This table collects calculated volumes per atom for 18 crystals of three elements, obtained with PBE in VASP 6.6.1. The column for mean atomic mass is derived from the formula alone.

| crystal | structure | mean atomic mass (u) | volume per atom (Å³) |
|---|---|---|---|
| ZrTi3O8 | P2/m | 30 | 11.27 |
| PrCrC4 | Cmmm | 40 | 12.07 |
| MgHfB4 | Immm | 41 | 9.83 |
| NbInO4 | P2_1/c | 45 | 11.72 |
| GeSn3O8 | I-42m | 46 | 11.31 |
| Ti2Cr3Si | P6_3/mmc | 47 | 13.38 |
| Zr2NbC3 | Immm | 52 | 12.39 |
| Ce3ZrO8 | Pm-3m | 53 | 12.97 |
| Ni4SiGe | P-6m2 | 56 | 11.50 |
| YAl2Co9 | I4_1/amd | 56 | 12.70 |
| ZrSi3Ge4 | Pm | 58 | 19.76 |
| Mg2GeSe4 | I-4 | 62 | 26.96 |
| In7As3P4 | R3m | 82 | 27.78 |
| SmGa3Pd | I-4m2 | 93 | 19.79 |
| NbMnSb2 | P-3m1 | 98 | 21.29 |
| Tm2Ga3Co | P6_3/mmc | 101 | 17.85 |
| La3Mn3Sb4 | Fdd2 | 107 | 25.50 |
| BaCo3Pb6 | Cmcm | 156 | 24.73 |

The largest volume per atom in the table belongs to In7As3P4 (27.78 Å³), the smallest to MgHfB4 (9.83 Å³). In this table, volume per atom and mean atomic mass tend to rise together. The tendency does not hold for Mg2GeSe4 and Tm2Ga3Co. With 26.96 Å³ against 17.85 Å³, Mg2GeSe4 leads in volume per atom, while its mean atomic mass of 62 u is lower than the 101 u of Tm2Ga3Co. A mean volume per atom of 11.82 Å³ holds for the 4 crystals that contain oxygen, and a mean of 18.25 Å³ for all others.

Densities obtained with PBE are usually slightly too low, because the volumes are slightly larger than measured.